Calculated formation energy and density of crystals that contain niobium

Using VASP at the PBE level, we calculated the formation energy and density of 9 crystals that contain niobium. The results are tabulated below.

| crystal | formation energy (eV/atom) | density (g/cm³) |
|---|---|---|
| NbCoMo2O10 (P4mm) | -1.91 | 4.113 |
| RbNbN2 (R-3m) | -0.59 | 5.794 |
| NbV2B2C (P-3m1) | -0.46 | 6.112 |
| TiNbAl4Ru2 (P-4m2) | -0.45 | 6.223 |
| NbW2MoSi8 (P2/m) | -0.41 | 7.773 |
| Hf2NbPb3O9 (P4/mmm) | -2.37 | 9.542 |
| Ta2NbAlCo8 (C2/m) | -0.28 | 10.718 |
| Nb2WMo (Pmm2) | -0.07 | 11.444 |
| TaNbW2C4 (P2/m) | -0.22 | 13.186 |

Sorting the table by formation energy shows the density generally increasing as well, with some exceptions. For NbV2B2C and Hf2NbPb3O9 the pattern is reversed: NbV2B2C has the higher formation energy (-0.46 eV/atom vs -2.37 eV/atom) but the lower density (6.112 g/cm³ vs 9.542 g/cm³). The 3 crystals that contain tungsten have a mean density of 10.801 g/cm³, compared with 7.084 g/cm³ for the rest. TaNbW2C4 tops the table for density with 13.186 g/cm³, while NbCoMo2O10 comes last with 4.113 g/cm³.